Mean nearest-neighbour distance, bulk modulus and shear modulus of crystals that contain niobium

What follows are calculated mean nearest-neighbour distance, bulk modulus and shear modulus for 9 crystals that contain niobium. I did the calculations in SevenNet 0.13.0 at the SevenNet-0 level. The mean atomic mass I list is simply worked out from the formula of each crystal.

| crystal | structure | mean nearest-neighbour distance (Å) | mean atomic mass (u) | bulk modulus (GPa) | shear modulus (GPa) |
|---|---|---|---|---|---|
| NbAlO4 | Pbcn | 1.9029 | 31 | 224.06 | 96.24 |
| Ca2TiNbO6 | Pmm2 | 2.0454 | 32 | 128.01 | 45.41 |
| Ti3NbSi8 | Amm2 | 2.5125 | 38 | 135.41 | 42.88 |
| Zr3NbO8 | R-3m | 2.1982 | 41 | 217.59 | 87.84 |
| K2TaNbO6 | Fm-3m | 2.1847 | 45 | 175.31 | 106.55 |
| TiNbSi3Ge | C2 | 2.5904 | 50 | 140.17 | 57.18 |
| NbMoN2 | P-6m2 | 2.2278 | 54 | 306.05 | 70.48 |
| Nb6BiSb | Pm-3 | 2.7031 | 111 | 152.69 | 51.82 |
| Ta8Nb2B5 | C2/m | 2.2580 | 112 | 168.47 | 32.08 |

I see a general trend: a higher shear modulus usually comes with a higher bulk modulus. Compare K2TaNbO6 with NbMoN2. The shear modulus of K2TaNbO6 is 106.55 GPa, that of NbMoN2 70.48 GPa, but the bulk modulus of K2TaNbO6, 175.31 GPa, is lower than that of NbMoN2, 306.05 GPa. The same happens with Ca2TiNbO6 and Ta8Nb2B5. The shear modulus is 45.41 GPa for Ca2TiNbO6 and 32.08 GPa for Ta8Nb2B5, so the shear modulus of Ca2TiNbO6 is higher, and still the bulk modulus of Ca2TiNbO6 (128.01 GPa) is lower than that of Ta8Nb2B5 (168.47 GPa). The bulk modulus ranges from 128.01 GPa for Ca2TiNbO6 up to 306.05 GPa for NbMoN2. For the 3 crystals that contain titanium I get a mean bulk modulus of 134.53 GPa, against 207.36 GPa for all the others.